### Calculated longitudinal speed of sound, transverse speed of sound and mean nearest-neighbour distance for crystals that contain oxygen

The table below lists the longitudinal speed of sound, transverse speed of sound and mean nearest-neighbour distance of 15 crystals that contain oxygen. All values were calculated with SevenNet-0 in SevenNet.

| crystal | structure | longitudinal speed of sound (km/s) | transverse speed of sound (km/s) | mean nearest-neighbour distance (Å) |
|---|---|---|---|---|
| Th4SeS3O4 | I4mm | 4.623 | 2.4 | 2.615 |
| Li4Ag4S3O | Imm2 | 3.498 | 1.5 | 2.229 |
| Sr3Hf2NbO9 | P-3m1 | 6.132 | 3.3 | 2.227 |
| BaHf2PbO6 | Amm2 | 5.213 | 2.9 | 2.197 |
| SrGeO3 | cubic perovskite | 7.136 | 4.2 | 2.089 |
| HfO2 | P2_1/c | 5.372 | 3.0 | 2.085 |
| BaSrCoNiO5 | Pmmm | 5.223 | 2.6 | 2.058 |
| BaHfAl2O6 | P4/mmm | 6.775 | 3.6 | 2.008 |
| TaVRu2O8 | Cmm2 | 6.439 | 3.0 | 1.972 |
| Li3AgO3 | P4_2/mnm | 5.324 | 2.9 | 1.964 |
| Sm2NbVO8 | I-4 | 5.361 | 2.5 | 1.920 |
| WTeO6 | P4/mmm | 7.436 | 4.4 | 1.917 |
| NbAlO4 | Pbcn | 8.481 | 4.4 | 1.903 |
| YTaSiGeO8 | I-4m2 | 6.840 | 3.4 | 1.788 |
| SiCO4 | P2_1 | 6.535 | 4.1 | 1.427 |

I found that a higher transverse speed of sound usually went together with a higher longitudinal speed of sound. This did not hold for BaHf2PbO6 and Sm2NbVO8. The transverse speed of sound of BaHf2PbO6 was higher, 2.9 km/s against 2.5 km/s, yet its longitudinal speed of sound was lower, 5.213 km/s against 5.361 km/s.